Results for crystals of two elements: transverse speed of sound and Young's modulus

For 10 crystals of two elements we compute the transverse speed of sound and Young's modulus with optPBE-vdW in VASP. The table gives the values. The formula fixes the mean atomic mass, so this column is not a calculated result.

```
crystal	structure	transverse speed of sound (km/s)	mean atomic mass (u)	Young's modulus (GPa)
BaO	rock salt	2.499	77	93.97
SrO	rock salt	3.428	52	141.14
MnGa2	P4/mmm	3.020	65	149.20
Ge3C	P-4m2	3.405	57	150.72
MnAl2	P4/mmm	4.357	36	171.58
CaO	rock salt	4.819	28	185.45
CO	rock salt	6.305	14	278.40
MgO	rock salt	5.965	20	294.64
VN	rock salt	5.119	32	410.07
TiN	rock salt	5.858	31	447.50
```

The transverse speed of sound and the Young's modulus tend to move together: where the transverse speed of sound is higher, the Young's modulus is usually higher too. CO departs from this tendency. Its transverse speed of sound is higher than that of VN (6.305 km/s against 5.119 km/s), but its Young's modulus is lower (278.40 GPa against 410.07 GPa). The Young's modulus spans from 93.97 GPa for BaO to 447.50 GPa for TiN.